I calculated the densities of states near the Fermi level of 11 crystals that contain iron with PBE, using CP2K 2026.2, and collected the results in the table below. The column with the mean atomic mass comes from the formulas, not from the calculations.

| crystal | DOS within 0.2 eV of the Fermi level (states/eV per atom) | mean atomic mass (u) |
|---|---|---|
| LiFeP (P4/nmm) | 0.520 | 31.3 |
| InFeO3 (cubic perovskite) | 0.450 | 43.7 |
| LaFe2Ge2 (I4/mmm) | 0.862 | 79.2 |
| GaFe2N3 (Imm2) | 0.556 | 37.2 |
| MnFeNi6 (P4/mmm) | 0.662 | 57.9 |
| Ti2FeSeS3 (Cm) | 0.645 | 46.7 |
| AlFeNi6 (P4/mmm) | 0.743 | 54.4 |
| FeNiW6 (Pm-3) | 0.892 | 152.2 |
| FeWB8 (C2/m) | 0.111 | 32.6 |
| Fe2Ni (I4/mmm) | 0.766 | 56.8 |
| FeGe (P6/mmm) | 0.760 | 64.2 |

Most crystals with a higher mean atomic mass also come out with a higher density of states near the Fermi level. This does not hold for InFeO3 and LiFeP: InFeO3 has the higher mean atomic mass of the two, 43.7 u against 31.3 u, and still the lower density of states near the Fermi level, 0.450 states/eV per atom against 0.520 states/eV per atom. The density of states near the Fermi level is highest for FeNiW6, at 0.892 states/eV per atom, and lowest for FeWB8, at 0.111 states/eV per atom. The mean density of states near the Fermi level comes to 0.766 states/eV per atom over the 4 crystals that contain nickel, and to 0.558 states/eV per atom over all others.